The table below lists the refractive index and effective electron mass of 10 crystals that contain sulfur, calculated with PBEsol in VASP. No calculation was needed for the mean atomic mass, which is obtained from the formula.

```
crystal            long-wavelength refractive index  electron mass (mₑ)  mean atomic mass (u)
GaIn3S4 (Pm)                                   3.19                0.26                 67.80
Ga2TeS2 (I4_1md)                               2.61                0.37                 66.23
MgCdSeS (Pmm2)                                 2.35                0.16                 61.94
Zn2CdS3 (Cmc2_1)                               2.47                0.15                 56.56
LiNbAg2S4 (P-42m)                              2.11                1.25                 55.48
Zn2GaAgS4 (I-42m)                              2.60                0.15                 54.57
LiZnInS2 (I-4m2)                               2.93                0.29                 50.25
Na3AgS2 (Ibam)                                 2.04                0.39                 40.16
KS (P6_3/mmc)                                  1.86                0.61                 35.58
SO2 (P4_12_12)                                 1.59                5.77                 21.35
```

The highest refractive index here is that of GaIn3S4, 3.19, and the lowest is found for SO2, 1.59. There is a general tendency for the mean atomic mass to rise with the refractive index: a higher refractive index mostly goes with a higher mean atomic mass.

Compare LiZnInS2 with MgCdSeS: LiZnInS2 has the higher refractive index (2.93 against 2.35) but the lower mean atomic mass (50.25 u against 61.94 u). The 3 crystals that contain gallium have a mean refractive index of 2.80, compared with 2.19 for the others.